## Surface energy and density of states near the Fermi level of films with (001) faces from calculation

Calculations with r2SCAN in the unnamed code supply the surface energy and density of states near the Fermi level of the 7 films with (001) faces gathered in the following table.

```
crystal	crystal structure	film	surface energy (J/m²)	DOS within 0.2 eV of the Fermi level (states/eV per atom)
Ta4InTe4Se4(001)	F-43m	16.8 Å	0.2	0.418
Ba2IrO4(001)	I4/mmm	19.6 Å	0.5	0.498
Al(001)	fcc	10.1 Å	1.1	0.441
HfCo4Ge6(001)	I-42m	12.8 Å	1.3	0.415
NbC(001)	rock salt	13.5 Å	1.5	0.320
Cu(001)	fcc	3.6 Å	1.8	0.326
IrO2(001)	Pa-3	7.3 Å	2.1	0.694
```

With 0.694 states/eV per atom, IrO2(001) has the highest density of states near the Fermi level in the table, and NbC(001) has the lowest, at 0.320 states/eV per atom. Across these crystals, the density of states near the Fermi level does not follow the surface energy in any evident way.